### Work function and density of states near the Fermi level of films that contain ruthenium

For 13 films that contain ruthenium, the work function and density of states near the Fermi level were calculated with PBEsol, using GPAW. The results are gathered in the table below.

| crystal | crystal structure | film | work function (eV) | DOS within 0.2 eV of the Fermi level (states/eV per atom) |
|---|---|---|---|---|
| Al3NiRu2(100) | Cmmm | 8.2 Å | 4.84 | 0.652 |
| Al4CuRu(11-20) | R-3m | 4.1 Å | 4.40 | 0.750 |
| TaRu(11-20) | R-3m | 7.3 Å | 4.08 | 1.211 |
| CoRuSi2(001) | – | 9 Å, Ru at the surface | 4.57 | 0.473 |
| TiAl2Ru2(001) | – | 14 Å, Ti at the surface | 3.70 | 0.605 |
| FeRu2Pb(110) | Heusler | 6.6 Å | 4.43 | 1.202 |
| RuP(100) | Pnma | 8.2 Å | 4.99 | 0.799 |
| RuO2(100) | – | 11 Å, O at the surface | 5.69 | 0.593 |
| HfRu(110) | CsCl type | 11.3 Å | 4.44 | 0.600 |
| AlCo2Ru(110) | – | 8 Å, Ru at the surface | 5.34 | 1.089 |
| RuW3Mo(100) | – | 13 Å, Ru at the surface | 4.72 | 0.923 |
| TiFeRu2(110) | – | 9 Å, Fe at the surface | 4.76 | 0.800 |
| TiRu2W(110) | P4/mmm | 12.5 Å | 4.61 | 0.846 |

The work function of RuO2(100), 5.69 eV, is the largest in the table, while that of TiAl2Ru2(001), 3.70 eV, is the smallest. If we compare the density of states near the Fermi level with the work function, no clear pattern appears in this set of crystals. Although RuO2(100) and HfRu(110) differ little in density of states near the Fermi level (0.593 states/eV per atom against 0.600 states/eV per atom), their work functions are clearly apart: 5.69 eV against 4.44 eV.